### Crystals of space group I-4m2 that contain sulfur: minimum direct gaps

Calculations with PBE, performed in FLEUR MaX-R8.1, provide the minimum direct gaps of 11 crystals of space group I-4m2 that contain sulfur, which are shown in the table. Structural relaxation was done separately, with PBEsol, before the properties were calculated. The mean atomic mass needs no calculation, since it is determined by the formula of each crystal.

| crystal | minimum direct gap (eV) | mean atomic mass (u) |
|---|---|---|
| NaLiZnS2 | 2.2 | 31.89 |
| KLiZnS2 | 2.7 | 35.11 |
| Mg4CdS5 | 2.7 | 36.99 |
| Mg3Se2S | 2.8 | 43.82 |
| LiZnAgS2 | 0.9 | 48.86 |
| LiZnInS2 | 1.5 | 50.25 |
| MgZn2Se2S | 2.0 | 57.51 |
| ZrHfS4 | 0.7 | 66.33 |
| Zn2HgSe2S | 0.5 | 86.89 |
| Cd3Se2S | 0.7 | 87.87 |
| Hg2PbSeS2 | 0.5 | 125.25 |

As a rule, though not without exceptions, the crystals whose minimum direct gap is larger are those whose mean atomic mass is lower. The comparison of Mg3Se2S with NaLiZnS2 runs against this pattern. Although Mg3Se2S has a larger minimum direct gap (2.8 eV versus 2.2 eV), its mean atomic mass of 43.82 u is higher than that of NaLiZnS2 (31.89 u). Of the crystals listed, 3 contain magnesium. Their mean minimum direct gap is 2.5 eV, while the mean for all others is 1.2 eV.